Calculated values of maximum shift of a host atom and defect formation energy for 11 hydrogen interstitials in crystals that contain oxygen are collected in the table. All calculations used PET-OMat-S and were run in UPET.

```
crystal    crystal structure                            defect  max. shift of a host atom (Å)  defect formation energy (eV)
ZrSeO                 P4/nmm  H interstitial, cell of 25 atoms                           0.07                         1.915
YTaO4                   P2_1  H interstitial, cell of 25 atoms                           0.18                         1.095
Mg2TiSnO6                 R3  H interstitial, cell of 41 atoms                           0.21                         0.481
AlBiO3                   R3c  H interstitial, cell of 41 atoms                           0.22                         1.085
YNbO4                   P2/c  H interstitial, cell of 25 atoms                           0.24                         0.947
BaSrTi2O6               P4mm  H interstitial, cell of 31 atoms                           0.25                         0.770
BaCaGa4O8               Imm2  H interstitial, cell of 29 atoms                           0.42                         0.918
In2CdO4               spinel  H interstitial, cell of 29 atoms                           0.44                         0.505
MgZnO2                Pmc2_1  H interstitial, cell of 33 atoms                           0.70                         1.506
MgO                 wurtzite  H interstitial, cell of 37 atoms                           0.84                         1.973
MgZn2CdO4                 Pm  H interstitial, cell of 33 atoms                           0.89                         0.535
```

No consistent trend links the maximum shift of a host atom to the defect formation energy here. No crystal in the table exceeds the H interstitial in MgO in defect formation energy, at 1.973 eV, and none falls below the H interstitial in Mg2TiSnO6, at 0.481 eV.

The defects are neutral, and their energies refer to atoms exchanged with the pure elements.